**Ionisation energy, electron affinity, surface energy and minimum direct gap in films that contain gallium**

Listed are 11 films that contain gallium with their ionisation energy, electron affinity, surface energy and minimum direct gap, as calculated with PBEsol in VASP 6.6.1.

| crystal | crystal structure | film | ionisation energy (eV) | electron affinity (eV) | surface energy (J/m²) | minimum direct gap (eV) |
|---|---|---|---|---|---|---|
| Al3Ga2Sb4P(11-20) | R3m | 8.5 Å | 4.860 | 4.2 | 0.56 | 1.075 |
| Ga2In2As3P(010) | Cm | 8.2 Å | 5.049 | 4.0 | 0.55 | 1.147 |
| GaAgAsBr(010) | Cc | 8.3 Å | 5.070 | 3.9 | 0.20 | 1.123 |
| Ga4SbAsP2(11-20) | R3m | 4.0 Å | 5.278 | 3.7 | 0.52 | 1.668 |
| AlGa4As5(100) | Imm2 | 4.0 Å | 5.311 | 3.7 | 0.59 | 1.595 |
| NaLiGa2Te4(100) | I-4 | 13.5 Å | 5.335 | 3.8 | 0.33 | 1.508 |
| AlGa2N3(11-20) | P3m1 | 4.7 Å | 5.484 | 4.1 | 2.18 | 1.447 |
| Al2GaInP4(010) | Cm | 5.9 Å | 5.522 | 5.0 | 0.92 | 0.501 |
| Al2GaAs2P(100) | Imm2 | 4.0 Å | 5.558 | 3.7 | 0.67 | 1.900 |
| GaInS2(100) | Pmn2_1 | 7.5 Å | 5.900 | 4.5 | 0.54 | 1.452 |
| GaInS3(010) | Cc | 13.3 Å | 5.974 | 4.4 | 0.47 | 1.530 |

The minimum direct gap ranges from 0.501 eV for Al2GaInP4(010) to 1.900 eV for Al2GaAs2P(100). Crystals with a larger minimum direct gap generally have a smaller electron affinity. The tendency does not hold for GaInS3(010) and GaAgAsBr(010): the minimum direct gap of GaInS3(010) is larger (1.530 eV against 1.123 eV), while its electron affinity is larger (4.4 eV against 3.9 eV).